# Calculated electron affinity, mean nearest-neighbour distance, band gap and ionisation energy of single layers that contain chlorine

Runs with WC in SIESTA give the electron affinity, mean nearest-neighbour distance, band gap and ionisation energy of 7 single layers that contain chlorine shown below.

```
crystal  electron affinity (eV)  mean nearest-neighbour distance (Å)  band gap (eV)  ionisation energy (eV)
BiSbCl6                    4.24                                2.692          2.857                    7.10
CdCl2                      3.57                                2.635          4.227                    7.80
CrClO                      4.98                                2.081          0.645                    5.63
MnCl2                      4.44                                2.520          1.717                    6.15
AlClO                      1.77                                2.022          5.913                    7.69
BiCl3                      4.52                                2.749          3.322                    7.85
ZnCl2                      2.68                                2.460          4.972                    7.65
```

At the top in ionisation energy stands BiCl3 with 7.85 eV, at the bottom CrClO with 5.63 eV. Across the table, ionisation energies and band gaps mostly rise together. Compare BiCl3 with AlClO: the ionisation energy of BiCl3 is higher at 7.85 eV (against 7.69 eV), but its band gap of 3.322 eV is smaller than the 5.913 eV of AlClO.